Density and band gap of crystals of space group P-4m2 that contain selenium

Here we give the density and band gap for 9 crystals of space group P-4m2 that contain selenium. These are calculated values, obtained with PBEsol in Quantum ESPRESSO 7.5.

```
crystal,density (g/cm³),band gap (eV)
GaIn2Cu3Se6,5.8,0.0
Li2CrSe2,3.6,0.0
CdSnSe2,5.0,0.2
ZrHfSe4,7.0,0.2
Zn4Se3S,5.1,1.4
MgCdSe2,4.5,1.4
Be2SeS,3.5,2.3
Mg2SeS,2.7,2.7
Ca2SeS,2.5,3.0
```

- There is a general trend for the band gap to fall as the density rises, although it does not hold for every crystal.
- Compare Zn4Se3S and Li2CrSe2. The density of Zn4Se3S (5.1 g/cm³) is higher than that of Li2CrSe2 (3.6 g/cm³), but the band gap of Zn4Se3S (1.4 eV) is larger than that of Li2CrSe2 (0.0 eV).
- ZrHfSe4 has the highest density in the set, at 7.0 g/cm³, while the lowest density belongs to Ca2SeS, at 2.5 g/cm³.

Measured band gaps are usually larger than those calculated with PBEsol.